Calculated degree of spin polarisation near the Fermi level and maximum atomic spin moment for crystals that contain oxygen

The table lists the degree of spin polarisation near the Fermi level and maximum atomic spin moment of 18 crystals that contain oxygen, calculated with TPSS in VASP. Geometries come from a prior relaxation with r2SCAN. Unlike the other columns, the mean atomic mass follows from the formula alone. Calculations of this kind do not show whether all of these crystals can be made. Some of them exist only on paper.

| crystal | structure | degree of spin polarisation (%) | max. spin moment of an atom (μB) | mean atomic mass (u) |
|---|---|---|---|---|
| BaSrHfVO6 | F-43m | 100 | 0.93 | 55 |
| VIrO4 | Cmmm | 49 | 0.84 | 51 |
| Fe2O3 | R-3c | 5 | 3.65 | 32 |
| TiTaO4 | I-4m2 | 88 | 0.66 | 49 |
| LaMgTiO4 | I4mm | 96 | 0.93 | 39 |
| TiNbO4 | I-4m2 | 74 | 0.47 | 34 |
| Ba2CoWO6 | Fm-3m | 100 | 2.61 | 61 |
| SrZrVPbO6 | F-43m | 100 | 0.92 | 53 |
| BiFeO3 | R3m | 50 | 3.95 | 63 |
| TiVO4 | I-4m2 | 97 | 0.98 | 27 |
| CoWPb2O6 | Fm-3m | 100 | 2.63 | 75 |
| InCuSn2O6 | Amm2 | 78 | 0.11 | 51 |
| La2TiCoO6 | Fm-3m | 79 | 2.57 | 48 |
| Sr2ZrRuO6 | I4/m | 100 | 1.42 | 46 |
| Ni2PbO3 | Cmmm | 42 | 0.51 | 62 |
| HfVO4 | P4/mmm | 100 | 1.05 | 49 |
| LiNiO2 | R-3m | 100 | 0.82 | 24 |
| NaLaRu2O6 | Imm2 | 67 | 1.37 | 46 |

The data give no clear connection between degree of spin polarisation near the Fermi level and maximum atomic spin moment.